Calculated mean nearest-neighbour distance, effective electron mass, band gap and effective hole mass for crystals of space group I-42d

Below are mean nearest-neighbour distance, effective electron mass, band gap and effective hole mass for 12 crystals of space group I-42d. All values come from r2SCAN calculations run in the unnamed code.

| crystal | mean nearest-neighbour distance (Å) | electron mass (mₑ) | band gap (eV) | hole mass (mₑ) |
|---|---|---|---|---|
| Ga2GeS | 2.42 | 0.085 | 1.182 | 0.3 |
| ZnBeTe2 | 2.51 | 0.346 | 2.377 | 0.3 |
| Zn2TeSe | 2.51 | 0.116 | 1.734 | 0.3 |
| AlAgTe2 | 2.68 | 0.140 | 1.692 | 0.3 |
| BeGeN2 | 1.79 | 0.373 | 3.793 | 0.5 |
| Hf2AlPt2Sb | 2.67 | 0.737 | 1.147 | 0.5 |
| Lu2SnTe | 2.92 | 1.005 | 0.547 | 0.5 |
| ZnBeS2 | 2.17 | 0.393 | 3.562 | 0.6 |
| Lu2GeTe | 2.78 | 0.859 | 0.665 | 0.6 |
| LiInS2 | 2.45 | 0.321 | 2.706 | 0.7 |
| Mg2ZrO4 | 1.97 | 0.464 | 4.360 | 1.7 |
| YCuTe2 | 2.71 | 1.419 | 1.337 | 2.0 |

Lu2SnTe and BeGeN2 mark the two ends of the range in mean nearest-neighbour distance, with 2.92 Å and 1.79 Å. Most crystals with a larger mean nearest-neighbour distance have a smaller band gap, with some exceptions. ZnBeTe2 and Ga2GeS go against this. ZnBeTe2 has the larger mean nearest-neighbour distance (2.51 Å against 2.42 Å), yet its band gap, 2.377 eV, is larger than that of Ga2GeS, 1.182 eV.